For a first look at crystals of four elements, the table shows the mean nearest-neighbour distance and density of 14 of them, as calculated with PBEsol in the unnamed code. The mean atomic mass only depends on which atoms are in the formula, so it is not part of the calculated results.

```
crystal      structure  mean atomic mass (u)  mean nearest-neighbour distance (Å)  density (g/cm³)
ScAlB2N4          P3m1                    19                                 1.67              3.5
Mg3Zn2CdTe6       P31m                    90                                 2.69              4.7
Ce2BeAs2Te       P-6m2                    94                                 2.53              5.1
AlCd2AgTe4          Pm                   109                                 2.69              5.6
Y2AlGaO6            R3                    37                                 1.97              5.8
TiNb2WO8            Cm                    45                                 1.92              6.1
MgIn2SnO6        P-6m2                    47                                 2.03              6.2
ZrHfTi2Si4         P-1                    60                                 2.52              6.3
Zr2HfTiO8         Amm2                    45                                 2.00              6.9
In3BBiAs3         Amm2                    99                                 2.49              7.0
La2GaFeO6       P4/mmm                    50                                 2.06              7.4
SrZnOsO4          I4mm                    58                                 1.98              7.5
CrAlWC          P6_3mc                    69                                 2.17              9.5
Ta2VMoC2          P3m1                    89                                 2.11             11.8
```

Crystals with a larger mean nearest-neighbour distance mostly have a higher mean atomic mass as well. The trend is not followed by Mg3Zn2CdTe6 and In3BBiAs3. The mean nearest-neighbour distance of Mg3Zn2CdTe6 is larger (2.69 Å, against 2.49 Å for In3BBiAs3), while the mean atomic mass of Mg3Zn2CdTe6, at 90 u, is lower than the 99 u of In3BBiAs3. MgIn2SnO6 and SrZnOsO4 are another exception: MgIn2SnO6 has the larger mean nearest-neighbour distance (2.03 Å against 1.98 Å), yet its mean atomic mass is lower than that of SrZnOsO4 (47 u against 58 u). ZrHfTi2Si4 and In3BBiAs3 have nearly the same mean nearest-neighbour distance (2.52 Å and 2.49 Å), but clearly different values of the mean atomic mass: 60 u and 99 u.